This section collects band gap, elastic constant C12 and volume per atom for 9 crystals of two elements. The values are results of PBE+D3(BJ) calculations carried out with Quantum ESPRESSO 7.5.

```
crystal    structure  band gap (eV)  C12 (GPa)  volume per atom (Å³)
MgCl2      CdI2 type            5.5      18.46                  22.1
SrCl2       fluorite            5.4      19.45                  28.0
BaCl2          P-62m            4.6      30.64                  28.8
MgBr2      CdI2 type            4.4      16.43                  26.4
AlN         wurtzite            4.2     136.57                  10.4
HgTe          P3_221            0.4      14.27                  30.2
LaS        rock salt            0.0      21.45                  24.6
CdO      zinc blende            0.0      94.07                  16.7
InN         wurtzite            0.0     101.79                  15.8
```

There is a general tendency for the volume per atom to be smaller in crystals whose elastic constant C12 is higher. An exception is found in BaCl2 and MgCl2. The elastic constant C12 is 30.64 GPa for BaCl2 and 18.46 GPa for MgCl2, so BaCl2 has the higher elastic constant C12, while its volume per atom, 28.8 Å³, is larger than that of MgCl2, 22.1 Å³.

With PBE+D3(BJ), calculated band gaps tend to be smaller than the measured values.